## A look at effective hole mass, band gap and effective electron mass in crystals of four elements

For 9 crystals of four elements, the effective hole mass, band gap and effective electron mass listed here come from calculations with HLE16, carried out in VASP. All values refer to crystal structures that were relaxed beforehand with r2SCAN.

```
crystal,structure,hole mass (mₑ),band gap (eV),electron mass (mₑ)
Mg2GaAuS4,I-42m,2.874,2.65,0.3
Mg2GaAgS4,I-42m,2.804,3.47,0.4
YAl2Ga3N6,P-4m2,1.243,2.54,0.3
Zn3HgSeS3,P3m1,0.653,2.07,0.3
Cu2GeTeS2,Imm2,0.420,0.76,0.4
LiScRhSb,F-43m,0.377,0.69,0.5
Al4SbAs2P,R3m,0.317,1.12,0.2
Ga6SbAsP4,C222,0.211,1.28,0.1
LiLuRhSb,F-43m,0.174,0.31,0.3
```

In most cases, the crystals with the larger effective hole mass are also the ones with the larger band gap. The trend does not always hold. Cu2GeTeS2 has a larger effective hole mass than Ga6SbAsP4 (0.420 mₑ against 0.211 mₑ), yet its band gap is smaller: 0.76 eV compared with 1.28 eV.